For 10 point defects in crystals that contain zirconium, the outward shift of the neighbours, defect formation energy and maximum shift of a host atom listed here come from calculations with SevenNet-0, carried out in SevenNet 0.13.0.

```json
[
  {"crystal": "ZrHfO4", "crystal structure": "P-4m2", "defect": "Zr vacancy, cell of 23 atoms", "mean outward shift of neighbours (Å)": 0.4, "defect formation energy (eV)": 15.32, "max. shift of a host atom (Å)": 0.60},
  {"crystal": "ZrHfGe2O8", "crystal structure": "I-4", "defect": "Zr-on-Ge antisite (site 2 of 2), cell of 24 atoms", "mean outward shift of neighbours (Å)": 0.2, "defect formation energy (eV)": -4.26, "max. shift of a host atom (Å)": 0.21},
  {"crystal": "BaZrO3", "crystal structure": "cubic perovskite", "defect": "Ba vacancy, cell of 34 atoms", "mean outward shift of neighbours (Å)": 0.1, "defect formation energy (eV)": 7.77, "max. shift of a host atom (Å)": 0.15},
  {"crystal": "Zr3HfCN3", "crystal structure": "Amm2", "defect": "C vacancy, cell of 31 atoms", "mean outward shift of neighbours (Å)": 0.0, "defect formation energy (eV)": 1.92, "max. shift of a host atom (Å)": 0.08},
  {"crystal": "ZrHfTi2W8", "crystal structure": "P3m1", "defect": "Ti vacancy (next to 3 Ti, 12 W and 1 Zr), cell of 35 atoms", "mean outward shift of neighbours (Å)": 0.0, "defect formation energy (eV)": 4.53, "max. shift of a host atom (Å)": 0.04},
  {"crystal": "ZrHfTi2Si8", "crystal structure": "Pm", "defect": "Si vacancy (site 8 of 8), cell of 23 atoms", "mean outward shift of neighbours (Å)": 0.0, "defect formation energy (eV)": 1.35, "max. shift of a host atom (Å)": 0.24},
  {"crystal": "ZrHfN2", "crystal structure": "Pm", "defect": "N vacancy (site 1 of 6), cell of 23 atoms", "mean outward shift of neighbours (Å)": 0.0, "defect formation energy (eV)": 3.17, "max. shift of a host atom (Å)": 0.10},
  {"crystal": "ZrTiNO", "crystal structure": "R3m", "defect": "Ti-on-Zr antisite, cell of 28 atoms", "mean outward shift of neighbours (Å)": -0.1, "defect formation energy (eV)": -0.35, "max. shift of a host atom (Å)": 0.13},
  {"crystal": "ZrSi2", "crystal structure": "Cmcm", "defect": "Zr vacancy, cell of 53 atoms", "mean outward shift of neighbours (Å)": -0.2, "defect formation energy (eV)": 1.69, "max. shift of a host atom (Å)": 0.33},
  {"crystal": "Zr3TiO8", "crystal structure": "I-42m", "defect": "Ti-on-Zr antisite (4-fold site), cell of 24 atoms", "mean outward shift of neighbours (Å)": -0.2, "defect formation energy (eV)": 1.00, "max. shift of a host atom (Å)": 0.24}
]
```

Of all the crystals listed, the Zr vacancy in ZrHfO4 has the largest maximum shift of a host atom, namely 0.60 Å, and the Ti vacancy in ZrHfTi2W8 the smallest, namely 0.04 Å. The defect formation energy and the maximum shift of a host atom show no clear connection in this table. A mean maximum shift of a host atom of 0.10 Å for the 3 crystals that contain nitrogen stands against 0.26 Å for all the others.

Each defect is neutral, and its energy is given for atoms traded with the pure elements.